The table lists the formation energy, density and volume per atom of 14 crystals of four elements, calculated with PBE+D3(BJ) in VASP 6.6.1. The mean atomic mass is not a calculated result. It follows from the formula.

| crystal | formation energy (eV/atom) | density (g/cm³) | volume per atom (Å³) | mean atomic mass (u) |
|---|---|---|---|---|
| Hg4TeSe2S (P3m1) | -0.12 | 7.741 | 30.0 | 140.00 |
| Ta2PdSe2S4 (Cm) | -0.85 | 7.104 | 19.6 | 83.83 |
| Bi2As2Te3Se3 (Pm) | -0.15 | 7.102 | 27.8 | 118.75 |
| Nb2Mo2TeSe7 (Pm) | -0.69 | 6.978 | 21.0 | 88.18 |
| Ga2Tl2TeSe3 (P3m1) | -0.26 | 6.627 | 28.6 | 114.09 |
| LiAgAu2I8 (P-1) | -0.55 | 6.542 | 32.2 | 127.00 |
| SrBiS2F (P4/nmm) | -1.91 | 5.586 | 22.6 | 75.94 |
| Sn4TeSe3S4 (P3m1) | -0.39 | 5.442 | 24.6 | 80.63 |
| Ge2TeSeS2 (P3m1) | -0.17 | 5.277 | 21.8 | 69.33 |
| NbV3Se4S4 (P-6m2) | -0.88 | 5.183 | 18.4 | 57.49 |
| LiAgAu2Cl8 (P-1) | -0.67 | 4.699 | 23.3 | 66.03 |
| MgAl2SnO6 (P-3m1) | -2.48 | 4.317 | 11.3 | 29.30 |
| LiYI2F2 (R3m) | -2.51 | 4.298 | 25.0 | 64.61 |
| Ba2GaAuCl8 (P4mm) | -1.59 | 4.214 | 27.1 | 68.75 |

- The volume per atom ranges from 11.3 Å³ for MgAl2SnO6 to 32.2 Å³ for LiAgAu2I8.
- Crystals with a higher mean atomic mass mostly have a larger volume per atom.
- An exception: Ta2PdSe2S4 has a higher mean atomic mass than LiYI2F2 (83.83 u against 64.61 u), and still its volume per atom of 19.6 Å³ is smaller than that of LiYI2F2, 25.0 Å³.
- The mean volume per atom is 27.5 Å³ among the 3 crystals that contain gold and 22.8 Å³ among the rest.